Using HSE06 in VASP, the band gaps were calculated for 9 crystals that contain oxygen, and the results are tabulated below. Before the calculations, the structures were relaxed using PBEsol. Mean atomic masses are taken from the formulae, not from the calculations.

| crystal | structure | band gap (eV) | mean atomic mass (u) |
|---|---|---|---|
| K3LiCr2O8 | P-3m1 | 4.31 | 25 |
| KTcO4 | I4_1/a | 4.79 | 33 |
| ScGa2InO6 | Cm | 4.29 | 40 |
| Zr2HfTiO8 | C222 | 4.59 | 45 |
| SrNbO3 | Pnma | 0.00 | 46 |
| SnO2 | Pa-3 | 2.41 | 50 |
| SiPbO3 | cubic perovskite | 2.84 | 57 |
| CaZr3Pb2O9 | P4mm | 3.73 | 58 |
| IrO2 | rutile | 0.00 | 75 |

The band gap and the mean atomic mass broadly run in opposite directions: crystals with a larger band gap generally have a lower mean atomic mass. For CaZr3Pb2O9 and SrNbO3 the order is different: CaZr3Pb2O9 has the larger band gap (3.73 eV versus 0.00 eV), while its mean atomic mass (58 u) is higher than that of SrNbO3 (46 u).